**Crystals that contain arsenic: band gaps**

The table lists band gaps for 9 crystals that contain arsenic, calculated with r2SCAN in GPAW. Structures were relaxed beforehand with r2SCAN+D3(BJ). Mean atomic masses are fixed by the formulas and need no calculation.

| crystal | mean atomic mass (u) | band gap (eV) |
|---|---|---|
| AsS (wurtzite) | 53 | 0.00 |
| AsF5 (P6_3/mmc) | 28 | 5.81 |
| As2Te3 (C2/m) | 107 | 0.53 |
| AsS (NiAs type) | 53 | 0.00 |
| AsS (rock salt) | 53 | 0.00 |
| AlB3As4 (Imm2) | 45 | 0.83 |
| AsI3 (R-3) | 114 | 2.37 |
| AsS (zinc blende) | 53 | 0.00 |
| AsS (C2/c) | 53 | 1.88 |

The 5 crystals that contain sulfur have a mean band gap of 0.38 eV. The others average 2.38 eV. Sorting by mean atomic mass leaves the band gap without a clear pattern.